### Films that contain tin and their calculated electron affinity and ionisation energy

All values of electron affinity and ionisation energy in the table refer to 6 films that contain tin and were computed with VASP at the rVV10 level. The crystal structures used in these calculations had previously been relaxed at the PBEsol level.

| crystal | crystal structure | film | electron affinity (eV) | ionisation energy (eV) |
|---|---|---|---|---|
| SiGeSn(010) | Cm | 4.2 Å, H-capped | 3.249 | 5.0 |
| Ge4SnTe5(010) | Cm | 4.2 Å | 4.114 | 4.4 |
| Li2SnN2(11-20) | P-3m1 | 9.8 Å | 3.792 | 4.6 |
| SnS(010) | Pnma | 6.0 Å | 4.339 | 5.0 |
| GeSn(0001) | R-3m | 7.1 Å, H-capped | 4.669 | 4.7 |
| Sn4PbSe5(110) | I4/mmm | 12.0 Å | 3.720 | 4.2 |

The electron affinity ranges from 3.249 eV for SiGeSn(010) to 4.669 eV for GeSn(0001). The electron affinity does not follow the ionisation energy in any evident way across this set.